## Summary of net spin moments per atom in crystals that contain tin

Using VASP 6.6.1 with LAK, we computed net spin moments per atom for 10 crystals that contain tin. The values follow. All crystal structures had been relaxed with PBE before these calculations. Unlike the other columns, the mean atomic mass follows from the formula alone.

| crystal | net moment per atom (μB) | mean atomic mass (u) |
|---|---|---|
| Mn3SnC (P-4m2) | 0.00 | 59.1 |
| Mn3SnN (P-4m2) | 0.00 | 59.5 |
| Mn3SnN (R-3m) | 0.00 | 59.5 |
| Mn3SnO (P-4m2) | 0.00 | 59.9 |
| HfRuSn2O6 (C2/m) | 0.20 | 61.3 |
| TiCo2Sn (Heusler) | 0.50 | 71.1 |
| Mn2NiSn (Ama2) | 1.85 | 71.8 |
| EuSnN2 (P3m1) | 1.67 | 74.7 |
| HfMn6Sn6 (P6/mmm) | 1.47 | 93.9 |
| NdSn2Pb (P4/mmm) | 0.92 | 147.2 |

Broadly, a crystal with a higher mean atomic mass also has a larger net spin moment per atom. Compared with Mn2NiSn, NdSn2Pb has a higher mean atomic mass (147.2 u, 71.8 u) and still a smaller net spin moment per atom (0.92 μB, 1.85 μB). Although TiCo2Sn and Mn2NiSn nearly match in mean atomic mass (71.1 u against 71.8 u), their net spin moments per atom are clearly apart, 0.50 μB against 1.85 μB.